Calculations with the unnamed code at the r2SCAN level yielded the density of states near the Fermi level and change in volume per atom reported below for 12 point defects in crystals that contain tellurium.

```
crystal    crystal structure                                                                defect  DOS within 0.4 eV of the Fermi level (states/eV per atom)  change in volume (%)
CrTe               NiAs type                                                              16.7% Br                                                       0.39                 0.617
GaTe               rock salt                                             I-doped, cell of 32 atoms                                                       0.39                 1.263
NiTe               NiAs type  Co-doped, +0.5% biaxial strain in the (0001) plane, cell of 32 atoms                                                       0.62                -0.137
La4InTe3              I4/mmm                                            Ga-doped, cell of 32 atoms                                                       0.45                -0.723
ZrTe                 WC type                                            Se-doped, cell of 36 atoms                                                       0.22                -0.897
La2SbTe3              P4/nmm                                                               4.17% P                                                       0.19                -0.951
PdTe               NiAs type                                            Br-doped, cell of 32 atoms                                                       0.52                -0.041
Sb3Te2                  R-3m                                             I-doped, cell of 65 atoms                                                       0.47                 1.000
InTe               rock salt                                            Al-doped, cell of 32 atoms                                                       0.43                -0.763
Hf5Te4                  I4/m                                            Se-doped, cell of 27 atoms                                                       0.55                -1.077
ReMoTe2S2               Imm2                                             W-doped, cell of 24 atoms                                                       0.39                -0.042
Y4TeSe2                 R-3m                                                               12.5% P                                                       0.57                -0.262
```

Of all entries, I-doped GaTe shows the largest change in volume per atom, 1.263 %, and Se-doped Hf5Te4 the smallest, -1.077 %. Comparing the change in volume per atom with the density of states near the Fermi level, we find no clear trend in this table.